This table lists 10 crystals of space group P4/mbm together with their density and band gap, each computed with PBEsol as implemented in SIESTA. As is typical of PBEsol, the calculated band gaps are expected to lie below experimental values.

```
crystal   density (g/cm³)  band gap (eV)
Lu2Pd2Sn           11.134          0.000
TiTa2Si2           10.177          0.000
La2CdRh2            8.766          0.000
Zr2WSi2             8.376          0.000
Ga5Mo2              8.098          0.000
SrZrO3              5.454          3.158
SrTiO3              5.146          1.798
ScAlO3              4.238          2.180
RbAlF4              3.784          7.029
KAlF4               2.999          7.050
```

The band gap and the density broadly move in opposite directions: where the former is larger, the latter is usually lower. SrZrO3 and SrTiO3 run counter to this tendency. The band gap of SrZrO3 (3.158 eV) exceeds that of SrTiO3 (1.798 eV), whereas the density of SrZrO3 (5.454 g/cm³) is higher than that of SrTiO3 (5.146 g/cm³). The 3 crystals that contain aluminium have a mean band gap of 5.420 eV, compared with 0.708 eV for the remainder.